The table below lists the distance to the site's neighbours and maximum gap near the Fermi level of 8 point defects in crystals that contain oxygen, calculated with rev-vdW-DF2 in VASP.

| crystal | crystal structure | defect | mean distance to neighbours (Å) | max. gap near the Fermi level (eV) |
|---|---|---|---|---|
| Ge4S3O | Pm | 12.5% In | 2.60 | 0.87 |
| TlSbO2 | P4mm | Pb-doped, −2.25% biaxial strain in the (001) plane, cell of 32 atoms | 2.33 | 1.00 |
| AgNO2 | Imm2 | Au-doped, cell of 32 atoms | 2.27 | 1.06 |
| SnPb3O4 | P4mm | Sb-doped, cell of 32 atoms | 2.12 | 0.91 |
| CdH2O2 | P-3m1 | Al-doped, +1% biaxial strain in the (0001) plane, cell of 30 atoms | 1.97 | 1.24 |
| PbO | P4/nmm | Al-doped, cell of 32 atoms | 1.84 | 1.56 |
| MoO3 | P2_1/m | 4.17% N | 1.80 | 0.97 |
| NiH2O2 | P-3m1 | 16.7% N, +0.75% biaxial strain in the (0001) plane | 1.03 | 0.63 |

Of all entries, Ge4S3O with 12.5% In has the largest distance to the site's neighbours (2.60 Å) and NiH2O2 with 16.7% N the smallest (1.03 Å). No clear connection between maximum gap near the Fermi level and distance to the site's neighbours appears in these data.